The elastic constant C44 and effective electron mass of 18 crystals that contain arsenic have been calculated with PBEsol, using VASP 6.6.1. The results are collected in the following table.

| crystal | structure | C44 (GPa) | electron mass (mₑ) |
|---|---|---|---|
| Al2Ga2B3As7 | I-4m2 | 67.4 | 0.298 |
| Al4SbAsP2 | P-42m | 49.4 | 0.203 |
| Al4GaAs3N2 | I-4m2 | 57.2 | 0.154 |
| NaLiAsPN4 | I-4 | 99.8 | 0.517 |
| MgZnAsI | P3m1 | 5.6 | 0.156 |
| Al4InAs3P2 | R3m | 33.4 | 0.332 |
| Li4AsH | I4_1/a | 20.0 | 0.301 |
| GaAlAs2 | I-42d | 53.0 | 0.071 |
| Mg4AsBr5 | P-62m | 14.8 | 0.239 |
| Al4Sb3As | P-4m2 | 38.8 | 0.153 |
| Al2GaAsP2 | P3m1 | 39.6 | 0.331 |
| Ca2AsCl | P3m1 | 3.8 | 0.319 |
| CaMg2As2 | P-3m1 | 42.1 | 0.363 |
| CsSr2AsCl2 | P-6m2 | 11.6 | 0.258 |
| KNa2AsO4 | I-42m | 25.2 | 0.450 |
| NaAsSe2 | R3m | 16.0 | 0.140 |
| ScGaAsP | R3m | 0.5 | 0.543 |
| Ga2CdSiAs4 | I-42m | 49.3 | 0.030 |

No consistent trend of the effective electron mass with the elastic constant C44 could be identified in the table. Of all entries, NaLiAsPN4 has the highest elastic constant C44, at 99.8 GPa, while ScGaAsP has the lowest, at 0.5 GPa.